Calculated data: mean nearest-neighbour distance, density of states near the Fermi level and density of 10 crystals that contain platinum. Method: r2SCAN. Program: VASP 6.6.1. The column for mean atomic mass is not computed. It is taken from the chemical formula.

| crystal | structure | mean atomic mass (u) | mean nearest-neighbour distance (Å) | DOS within 0.2 eV of the Fermi level (states/eV per atom) | density (g/cm³) |
|---|---|---|---|---|---|
| Al4CuPt | P4/mmm | 61.1 | 2.5248 | 0.3 | 6.07 |
| PtF2 | rutile | 77.7 | 2.0352 | 0.8 | 9.25 |
| YMgPt | P-62m | 102.8 | 2.8387 | 0.7 | 8.05 |
| NiPt3Si2Ge2 | Pm | 105.7 | 2.4035 | 0.3 | 11.65 |
| PtRhMo6 | P4/mmm | 109.2 | 2.7784 | 0.9 | 11.85 |
| SmGa3Pt | I-4m2 | 110.9 | 2.6711 | 1.0 | 9.61 |
| PtSi | Pmmn | 111.6 | 2.4147 | 0.1 | 12.75 |
| CuPt | P3m1 | 129.3 | 2.5889 | 0.5 | 15.72 |
| GaPt2 | P-62m | 153.3 | 2.6294 | 0.5 | 17.06 |
| TaPt4Ge | P-6m2 | 172.3 | 2.6130 | 0.6 | 17.96 |

The highest density is that of TaPt4Ge, at 17.96 g/cm³. The lowest density is that of Al4CuPt, at 6.07 g/cm³. The density follows the mean atomic mass in most cases. A higher mean atomic mass tends to mean a higher density. YMgPt goes against this: its mean atomic mass is higher than that of PtF2 (102.8 u against 77.7 u), yet its density is lower (8.05 g/cm³ against 9.25 g/cm³). YMgPt: heavier atoms than PtF2, yet less dense. Cause: volume per atom 21.21 Å³ against 13.95 Å³.